In this exercise we look at 12 crystals of space group Cmmm. Their volume per atom, longitudinal speed of sound and transverse speed of sound were calculated with PBEsol, using VASP, and are listed in the table.

```
crystal     volume per atom (Å³)  longitudinal speed of sound (km/s)  transverse speed of sound (km/s)
MgAl3                      17.52                               6.793                              3.73
Li6IBrCl4                  18.72                               4.345                              2.53
Sn                         27.88                               3.210                              1.39
LuTaO4                     12.75                               5.853                              3.10
Al3Cu2Ir                   13.07                               5.504                              2.80
Al4RuOs                    13.73                               6.837                              4.16
TaNbAl6                    15.62                               7.004                              4.37
ScZrCo4Si4                 13.20                               7.338                              4.18
Li5Mg3                     19.92                               5.746                              3.08
Al3Sn                      19.18                               4.273                              1.56
ScAsO4                     10.63                               8.407                              4.69
Hf2SiGeO8                  10.50                               7.298                              4.04
```

Looking at the volume per atom column, the largest value belongs to Sn (27.88 Å³) and the smallest to Hf2SiGeO8 (10.50 Å³). In most cases, a crystal with a larger volume per atom has a lower longitudinal speed of sound. Against this tendency, MgAl3 has a larger volume per atom than Al3Cu2Ir (17.52 Å³ against 13.07 Å³) and still a higher longitudinal speed of sound (6.793 km/s against 5.504 km/s). Likewise, TaNbAl6 does not fit the pattern when set beside LuTaO4. Its volume per atom is larger (15.62 Å³ against 12.75 Å³), yet the longitudinal speed of sound of TaNbAl6 is higher than that of LuTaO4, 7.004 km/s against 5.853 km/s. The 3 crystals that contain oxygen have a mean volume per atom of 11.29 Å³. For the others, the mean is 17.65 Å³.